Calculated density of states at the Fermi level and volume per atom for crystals of four elements

We calculate the density of states at the Fermi level and volume per atom of 8 crystals of four elements with PBE, running the unnamed code, and collect the results in this table. Unlike the other columns, the mean atomic mass follows from the formula rather than from the calculations.

| crystal | mean atomic mass (u) | DOS at the Fermi level (states/eV per atom) | volume per atom (Å³) |
|---|---|---|---|
| TiRuPb2O6 (Fm-3m) | 65.93 | 0.2 | 12.5 |
| RbYMo2O6 (P4/mmm) | 46.23 | 0.4 | 12.6 |
| Ca2ZrNbO6 (I4/m) | 36.03 | 0.3 | 13.0 |
| Ni3PtSi3Ge (Pm) | 66.01 | 0.3 | 13.4 |
| Ni2PdPtSi4 (Pm) | 66.40 | 0.4 | 13.8 |
| Ti3NbSi2Ge2 (Pm) | 54.74 | 0.6 | 15.7 |
| Nb2NiWMo4 (P4/mmm) | 101.52 | 1.2 | 15.9 |
| Au4GePbP4 (Amm2) | 119.16 | 0.3 | 21.0 |

As a rule, though not without exceptions, the volume per atom is larger where the mean atomic mass is higher. The tendency does not hold for TiRuPb2O6 and Ca2ZrNbO6. Although TiRuPb2O6 has a higher mean atomic mass (65.93 u, against 36.03 u for Ca2ZrNbO6), its volume per atom of 12.5 Å³ is smaller than the 13.0 Å³ of Ca2ZrNbO6. For the 3 crystals that contain oxygen, the volume per atom averages 12.7 Å³, compared with 16.0 Å³ for the rest.